# Table of density and mean nearest-neighbour distance for crystals of space group P-62m

Listed here are the density and mean nearest-neighbour distance of 7 crystals of space group P-62m, each value calculated with PBE in VASP.

| crystal | density (g/cm³) | mean nearest-neighbour distance (Å) |
|---|---|---|
| Mo4P2C | 8.12 | 2.21 |
| Co2NiPdAs2 | 9.12 | 2.39 |
| TiFeAs | 7.14 | 2.47 |
| Ge5Sn | 5.18 | 2.53 |
| ScRuP | 6.51 | 2.53 |
| K5CuS3 | 2.00 | 2.80 |
| Zr10Al3Sn3 | 6.37 | 2.86 |

The density ranges from 2.00 g/cm³ for K5CuS3 to 9.12 g/cm³ for Co2NiPdAs2. I find that a larger mean nearest-neighbour distance usually goes with a lower density here. I note Co2NiPdAs2 and Mo4P2C as one departure from the rule. The mean nearest-neighbour distance of Co2NiPdAs2 (2.39 Å) is larger than that of Mo4P2C (2.21 Å), and still its density, 9.12 g/cm³, is higher than 8.12 g/cm³.